Formation energy, density, shear modulus and Debye temperature of crystals of space group P-43m that contain germanium

For 6 crystals of space group P-43m that contain germanium, the formation energy, density, shear modulus and Debye temperature were calculated with SevenNet-0 using SevenNet 0.13.0, and the results are given below.

```
crystal      formation energy (eV/atom)  density (g/cm³)  shear modulus (GPa)  elastic Debye temperature (K)
Ti4NiPt3Ge4                     −0.8369            9.018                 24.5                          215.4
Ti4Ni3PtGe4                     −0.7209            7.410                 31.2                          274.7
Si5Ge3                          −0.0092            3.458                 35.9                          385.5
SiGe7                           −0.0082            4.806                 17.9                          226.7
Ge3Sn5                           0.0436            5.301                 11.6                          156.6
Ge3C5                            0.6103            5.636                123.9                          717.7
```

The highest shear modulus in the table is found for Ge3C5 (123.9 GPa), the lowest for Ge3Sn5 (11.6 GPa). A tendency is seen for the shear modulus to be higher where the Debye temperature is higher. Against this tendency, the shear modulus of SiGe7 (17.9 GPa) is lower than that of Ti4NiPt3Ge4 (24.5 GPa), even though the Debye temperature of SiGe7 (226.7 K) is higher than that of Ti4NiPt3Ge4 (215.4 K).